This table shows the density of states near the Fermi level, work function and mean nearest-neighbour distance of 12 films that contain scandium. None of the values is measured: all were calculated in GPAW with PBEsol.

| crystal | crystal structure | film | DOS within 0.2 eV of the Fermi level (states/eV per atom) | work function (eV) | mean nearest-neighbour distance (Å) |
|---|---|---|---|---|---|
| ScVB2(100) | Pmn2_1 | 7.6 Å | 0.453 | 3.629 | 2.001 |
| ScB12(001) | Fm-3m | 11.1 Å | 0.157 | 5.452 | 1.741 |
| Li3Sc2(11-20) | – | 8 Å, Sc at the surface | 1.988 | 3.197 | 2.984 |
| Y5Sc2B14(11-20) | – | 12 Å, Sc at the surface | 0.358 | 3.609 | 2.046 |
| Y2Sc3B5C5(11-20) | – | 7 Å, Y at the surface | 0.367 | 2.603 | 1.887 |
| Ca2MgScSi2(11-20) | – | 9 Å, Sc at the surface | 0.940 | 3.484 | 2.779 |
| ScSe(001) | rock salt | 10.8 Å | 0.641 | 3.305 | 2.682 |
| ScS(001) | rock salt | 10.3 Å | 0.632 | 2.882 | 2.524 |
| MgSc2Al(110) | Heusler | 9.7 Å | 0.970 | 4.077 | 2.942 |
| ScAl(110) | CsCl type | 11.8 Å | 0.593 | 3.826 | 2.885 |
| NaLi6Sc(10-10) | R-3m | 5.8 Å | 0.907 | 2.814 | 2.929 |
| ScB2(11-20) | P6/mmm | 10.9 Å | 0.378 | 3.744 | 1.978 |

- Of all the crystals listed, Li3Sc2(11-20) has the highest density of states near the Fermi level, at 1.988 states/eV per atom. The lowest density of states near the Fermi level belongs to ScB12(001), at 0.157 states/eV per atom.
- Crystals with a larger mean nearest-neighbour distance tend to have a higher density of states near the Fermi level as well.
- An exception is Y5Sc2B14(11-20). Its mean nearest-neighbour distance (2.046 Å) is larger than that of ScB2(11-20) (1.978 Å), while its density of states near the Fermi level (0.358 states/eV per atom) is lower than that of ScB2(11-20) (0.378 states/eV per atom).
- Li3Sc2(11-20) and MgSc2Al(110) have nearly the same mean nearest-neighbour distance (2.984 Å and 2.942 Å), but clearly different densities of states near the Fermi level: 1.988 states/eV per atom and 0.970 states/eV per atom.
- The mean density of states near the Fermi level is 0.343 states/eV per atom for the 5 crystals that contain boron, and 0.953 states/eV per atom for those that do not.